## Calculated density of states near the Fermi level and net spin moment per atom of crystals of space group P4mm that contain platinum

Using SIESTA and PBE, we obtained the density of states near the Fermi level and net spin moment per atom of 8 crystals of space group P4mm that contain platinum, listed in the table that follows. Structural relaxation was carried out separately, with PBEsol, ahead of these calculations. The mean atomic mass is not produced by the calculations but is fixed by the formula.

| crystal | DOS within 0.2 eV of the Fermi level (states/eV per atom) | net moment per atom (μB) | mean atomic mass (u) |
|---|---|---|---|
| Fe2Co3Pt3 | 0.8 | 1.48 | 109.2 |
| Fe3CoNiPt | 0.9 | 1.83 | 80.0 |
| CoNiPdPt | 1.1 | 0.82 | 104.8 |
| Fe2Ni3Pt3 | 0.8 | 1.17 | 109.1 |
| MnFeCoPt | 0.7 | 2.15 | 91.2 |
| Fe2Pd3Pt3 | 0.9 | 1.07 | 127.0 |
| Mn2Ni3Pt3 | 0.9 | 1.16 | 108.9 |
| MnFeNiPt | 0.7 | 1.85 | 91.1 |

Looking at the net spin moment per atom, the largest value belongs to MnFeCoPt (2.15 μB) and the smallest to CoNiPdPt (0.82 μB). Broadly, where the net spin moment per atom is larger, the density of states near the Fermi level is lower. Fe3CoNiPt and Fe2Ni3Pt3 run against this pattern. Fe3CoNiPt has the larger net spin moment per atom (1.83 μB vs. 1.17 μB), and still its density of states near the Fermi level, 0.9 states/eV per atom, is higher than the 0.8 states/eV per atom found for Fe2Ni3Pt3. With a nearly equal net spin moment per atom (1.83 μB versus 1.85 μB), Fe3CoNiPt and MnFeNiPt still have a markedly different density of states near the Fermi level, 0.9 states/eV per atom versus 0.7 states/eV per atom. Of the crystals listed, 3 contain manganese. Their net spin moment per atom averages 1.72 μB, against 1.27 μB for the remaining ones.